**Results for point defects in crystals that contain molybdenum: change in volume per atom and distance to the site's neighbours**

Here you find 14 point defects in crystals that contain molybdenum. For each of them, the change in volume per atom and distance to the site's neighbours were calculated with MACE-MPA-0 in MACE, and the table shows the results.

| crystal | crystal structure | defect | change in volume (%) | mean distance to neighbours (Å) |
|---|---|---|---|---|
| Ru6WMo | P-6m2 | Ni-doped, cell of 24 atoms | -1.0 | 2.7145 |
| TiMo | CsCl type | Mn-doped, cell of 32 atoms | -0.9 | 2.6830 |
| Al5AgWMo | P4/mmm | In-doped, cell of 32 atoms | 0.0 | 2.8031 |
| AlRu2Mo | Heusler | Ga-doped, cell of 32 atoms | 0.2 | 2.6601 |
| TaWMo2 | Heusler | Ag-doped, cell of 32 atoms | 0.2 | 2.8157 |
| PtWMo2 | Amm2 | Ta-doped, cell of 32 atoms | 0.3 | 2.8517 |
| W3Mo2 | Fmmm | 8.33% Nb | 0.7 | 2.7586 |
| TiMoC | P3m1 | B-doped, cell of 27 atoms | 0.7 | 2.1631 |
| HfMoN2 | P-6m2 | Cr-doped, cell of 36 atoms | 1.4 | 2.2375 |
| CoMoSi | half-Heusler | 12.5% Ru | 1.9 | 2.5042 |
| MoSi3C4 | P3m1 | P-doped, cell of 32 atoms | 2.8 | 2.1668 |
| Ga2MoO6 | P4_2/mnm | Hg-doped, cell of 36 atoms | 3.3 | 2.2200 |
| TiMoN2 | P-6m2 | 25% Sb | 4.1 | 2.2627 |
| Re2MoO9 | Cmmm | P-doped, cell of 24 atoms | 4.9 | 2.1240 |

The change in volume per atom and the distance to the site's neighbours tend to move in opposite directions in this table, although not every pair of crystals follows the pattern. One exception is Ta-doped PtWMo2, whose change in volume per atom of 0.3 % is larger than the -1.0 % of Ni-doped Ru6WMo, whilst its distance to the site's neighbours, 2.8517 Å, is larger than 2.7145 Å. The 5 crystals that contain tungsten have a mean distance to the site's neighbours of 2.7887 Å, the others one of 2.3357 Å.